### Computed elastic constant C33 and basal-plane lattice thermal conductivity at 300 K of selected crystals of space group I-4m2

The table below lists the elastic constant C33 and basal-plane lattice thermal conductivity at 300 K of 11 crystals of space group I-4m2, calculated with PET-MAD-S 1.6 in UPET 0.3.1.

| crystal | C33 (GPa) | basal-plane lattice thermal conductivity at 300 K (W/(m K)) |
|---|---|---|
| MgZn4S5 | 97.7 | 22.4 |
| AlGa2N3 | 285.1 | 134.0 |
| MgZn4Te5 | 63.8 | 21.1 |
| AlIn2N3 | 222.2 | 88.1 |
| Mg3SeS2 | 68.0 | 21.2 |
| GaB2P3 | 264.0 | 111.7 |
| Al2GaAs3 | 102.5 | 44.6 |
| AlB2N3 | 606.8 | 231.2 |
| Zn3Be2SeS4 | 120.4 | 29.0 |
| MgHg4S5 | 63.1 | 1.3 |
| MgZn2SeS2 | 88.2 | 16.6 |

At the top of the range for elastic constant C33 is AlB2N3, with 606.8 GPa. At the bottom is MgHg4S5, with 63.1 GPa. As the basal-plane lattice thermal conductivity at 300 K becomes higher, the elastic constant C33 mostly becomes higher too, with some exceptions. The trend does not hold everywhere. Compare MgZn4Te5 and MgZn2SeS2, with a basal-plane lattice thermal conductivity at 300 K of 21.1 W/(m K) and 16.6 W/(m K) respectively. Although MgZn4Te5 has the higher basal-plane lattice thermal conductivity at 300 K, its elastic constant C33 of 63.8 GPa is lower than the 88.2 GPa found for MgZn2SeS2. The mean elastic constant C33 is 371.4 GPa among the 3 crystals that contain nitrogen and 108.5 GPa among the remainder.